This table lists the transverse speed of sound and Young's modulus of 11 crystals that contain tantalum, which I calculated with MACE-MPA-0 in MACE.

| crystal | structure | transverse speed of sound (km/s) | Young's modulus (GPa) |
|---|---|---|---|
| TaNbC2 | P4/nmm | 4.246 | 499 |
| TaNbN2 | P-6m2 | 3.898 | 458 |
| Ta2CrC3 | Immm | 3.530 | 387 |
| TaWSi2Ge2 | Amm2 | 3.525 | 322 |
| LaTa2AlO8 | C2 | 2.819 | 134 |
| BaCaTa2O6 | P4/mmm | 2.774 | 161 |
| TaIrO4 | Pmn2_1 | 2.705 | 204 |
| CsLaTa2O6 | Fm-3m | 2.695 | 171 |
| Ta8C5 | R-3m | 2.662 | 279 |
| TaMo | Cmmm | 2.468 | 226 |
| La3Y3TaNbS14 | P1 | 2.260 | 60 |

Crystals with a higher Young's modulus mostly have a higher transverse speed of sound as well. Compare Ta8C5 with LaTa2AlO8. With 279 GPa against 134 GPa, Ta8C5 has a higher Young's modulus, yet its transverse speed of sound of 2.662 km/s is lower than the 2.819 km/s of LaTa2AlO8. The 3 crystals that contain lanthanum have a mean transverse speed of sound of 2.591 km/s, the others one of 3.226 km/s. The transverse speed of sound ranges from 2.260 km/s for La3Y3TaNbS14 up to 4.246 km/s for TaNbC2.